Below are 10 crystals of four elements. Their band gaps were computed at the AM05 level with Quantum ESPRESSO. The geometries used here come from an earlier relaxation with PBEsol. The calculations do not produce the mean atomic mass. That value is fixed by the composition of each crystal.

| crystal | structure | mean atomic mass (u) | band gap (eV) |
|---|---|---|---|
| MgReBiSb | I4/mmm | 135.31 | 0.0 |
| Mg2Cd4Te3Se3 | P3m1 | 93.16 | 0.6 |
| Li4Ag2BiSb | P4/mmm | 71.78 | 0.0 |
| Zn2CdHgS4 | P3m1 | 71.50 | 0.8 |
| CdCoSi2As2 | R3m | 62.89 | 0.0 |
| Mg2Cd2TeS3 | Pm | 62.15 | 1.2 |
| Ba2SrSn3O9 | Cmmm | 57.49 | 0.9 |
| ZrNb5CN5 | P4mm | 53.15 | 0.0 |
| Zr2HfSiO8 | C2/m | 43.08 | 2.6 |
| Mg2SiGeO6 | Cm | 24.53 | 3.5 |

Of the crystals in the table, 3 contain oxygen. Their average band gap is 2.3 eV. For the remaining crystals the average is 0.4 eV. The mean atomic mass and the band gap are roughly opposed here. A higher mean atomic mass generally comes with a smaller band gap. An example against the trend is Zn2CdHgS4 compared with ZrNb5CN5. With 71.50 u against 53.15 u, Zn2CdHgS4 has the higher mean atomic mass. Its band gap, however, is larger: 0.8 eV against 0.0 eV.